Using the unnamed code at the PBEsol level, we calculated the maximum shift of a host atom and density of states near the Fermi level of 8 gallium vacancies. The results are tabulated below.

| crystal | crystal structure | defect | max. shift of a host atom (Å) | DOS within 0.4 eV of the Fermi level (states/eV per atom) |
|---|---|---|---|---|
| Ga4In2Sb3P3 | Pmm2 | Ga vacancy (next to 4 P), cell of 23 atoms | 0.58 | 0.251 |
| Ga2InB2Sb5 | R3m | Ga vacancy (site 2 of 2), cell of 29 atoms | 0.45 | 0.238 |
| Ga4In2Sb5As | Pm | Ga vacancy (site 2 of 4), cell of 23 atoms | 0.42 | 0.317 |
| GaBSb2 | P3m1 | Ga vacancy (site 2 of 2), cell of 31 atoms | 0.42 | 0.160 |
| BaZnGaPt | R3m | Ga vacancy, cell of 31 atoms | 0.24 | 0.518 |
| Ga5Pd | I4/mcm | Ga vacancy (10-fold site), cell of 47 atoms | 0.18 | 0.290 |
| AlGa | Pm | Ga vacancy (next to 9 Al and 3 Ga), cell of 31 atoms | 0.16 | 0.375 |
| GaPt5P | P4/mmm | Ga vacancy, cell of 27 atoms | 0.03 | 0.423 |

The maximum shift of a host atom and the density of states near the Fermi level broadly move in opposite directions: crystals with a larger maximum shift of a host atom mostly show a lower density of states near the Fermi level. The Ga vacancy in Ga4In2Sb3P3 and the Ga vacancy in GaBSb2 go against this tendency. The Ga vacancy in Ga4In2Sb3P3 has the larger maximum shift of a host atom (0.58 Å against 0.42 Å), yet its density of states near the Fermi level is higher (0.251 states/eV per atom against 0.160 states/eV per atom).